The following table summarizes calculated work function, surface energy and mean nearest-neighbour distance for 11 films with (001) faces. The calculations employed PBEsol as implemented in GPAW.

| crystal | crystal structure | film | work function (eV) | surface energy (J/m²) | mean nearest-neighbour distance (Å) |
|---|---|---|---|---|---|
| MoSi(001) | P2_13 | 4.8 Å | 4.690 | 2.3 | 2.45 |
| Al2Cu(001) | P2/m | 6.5 Å | 4.360 | 1.1 | 2.63 |
| Co2C(001) | Pnnm | 5.7 Å | 5.074 | 3.1 | 1.84 |
| CrB(001) | Cmcm | 8.7 Å | 4.820 | 4.3 | 1.94 |
| YP(001) | rock salt | 14.0 Å | 4.130 | 0.9 | 2.77 |
| HfC(001) | rock salt | 7.0 Å | 3.936 | 2.0 | 2.26 |
| Al2Ga(001) | C2/c | 4.6 Å | 4.297 | 0.8 | 2.85 |
| Ta2NbSi6(001) | C222 | 13.1 Å | 4.247 | 2.6 | 2.58 |
| HfTa2C3(001) | Cmcm | 9.0 Å | 3.514 | 1.7 | 2.16 |
| Co(001) | fcc | 5.2 Å | 4.876 | 3.0 | 2.43 |
| Si(001) | I4_1/amd | 12.4 Å | 4.586 | 1.2 | 2.45 |

The data indicate an inverse tendency: where the mean nearest-neighbour distance is larger, the surface energy is mostly lower. This tendency is not without exceptions. Although Ta2NbSi6(001) has the larger mean nearest-neighbour distance (2.58 Å against 2.16 Å for HfTa2C3(001)), its surface energy of 2.6 J/m² is higher than that of HfTa2C3(001), 1.7 J/m². The largest mean nearest-neighbour distance in the table, 2.85 Å, belongs to Al2Ga(001), and the smallest, 1.84 Å, to Co2C(001). A similar mean nearest-neighbour distance does not imply a similar surface energy, as the case of Co(001) (2.43 Å, 3.0 J/m²) and Si(001) (2.45 Å, 1.2 J/m²) shows.